## Density, volume per atom and formation energy of crystals of space group P3m1 that contain nitrogen

For 21 crystals of space group P3m1 that contain nitrogen, we calculated the density, volume per atom and formation energy with PBE in VASP, and the results are collected in the table below. Mean atomic masses were taken from the formulas and are not results of the calculations.

| crystal | density (g/cm³) | volume per atom (Å³) | formation energy (eV/atom) | mean atomic mass (u) |
|---|---|---|---|---|
| VPbSbN | 7.88 | 20.75 | -0.1933 | 98 |
| ZnIn6SiN8 | 6.36 | 14.60 | -0.0475 | 56 |
| MgGeSbN | 4.53 | 21.31 | -0.1202 | 58 |
| VPbAsN | 7.54 | 19.10 | -0.1571 | 87 |
| Ti2PbCN2 | 7.44 | 12.76 | -0.5316 | 57 |
| TaV2MoCN3 | 9.20 | 9.77 | -0.6982 | 54 |
| Ta4NbVC2N4 | 12.14 | 10.80 | -0.8475 | 79 |
| Al3AsPN | 3.09 | 17.99 | -0.4927 | 33 |
| Ta2W3CN4 | 15.29 | 10.66 | -0.4899 | 98 |
| TaCrMo4N6 | 9.72 | 9.97 | -0.5008 | 58 |
| CdSnN2 | 6.55 | 16.41 | 0.3962 | 65 |
| Al5Ga2BN8 | 3.98 | 10.37 | -1.0089 | 25 |
| AlIn5Sb4N2 | 5.51 | 28.03 | 0.2068 | 93 |
| La3Sc2InN6 | 6.41 | 15.22 | -1.1096 | 59 |
| Hf3Cr3CN5 | 10.25 | 10.44 | -0.9618 | 64 |
| Na4PNCl2 | 2.01 | 21.45 | -0.9236 | 26 |
| TaW2CN2 | 15.28 | 10.66 | -0.4256 | 98 |
| ScAl3Ga2N6 | 4.15 | 11.66 | -1.0876 | 29 |
| Al3InN4 | 4.39 | 11.90 | -0.9413 | 31 |
| TaCr4CN4 | 8.66 | 8.76 | -0.4930 | 46 |
| TaCrN2 | 9.17 | 11.82 | -0.5991 | 65 |

Among the crystals listed, the highest density is found for Ta2W3CN4, at 15.29 g/cm³, while Na4PNCl2 has the lowest, at 2.01 g/cm³. With few exceptions, the mean atomic mass is higher where the density is higher. Exceptions do occur. TaV2MoCN3 has a higher density than AlIn5Sb4N2 (9.20 g/cm³ against 5.51 g/cm³), yet its mean atomic mass is lower (54 u against 93 u). A larger volume per atom (28.03 Å³ against 9.77 Å³) makes AlIn5Sb4N2 the less dense of the two, although its atoms are heavier than those of TaV2MoCN3. This follows from density being the mean atomic mass over the volume per atom. Similar densities do not guarantee similar mean atomic masses: VPbAsN and Ti2PbCN2 have densities of 7.54 g/cm³ and 7.44 g/cm³ but mean atomic masses of 87 u and 57 u.

Calculations of this kind do not show whether all of these crystals can be made, and some of them exist only on paper.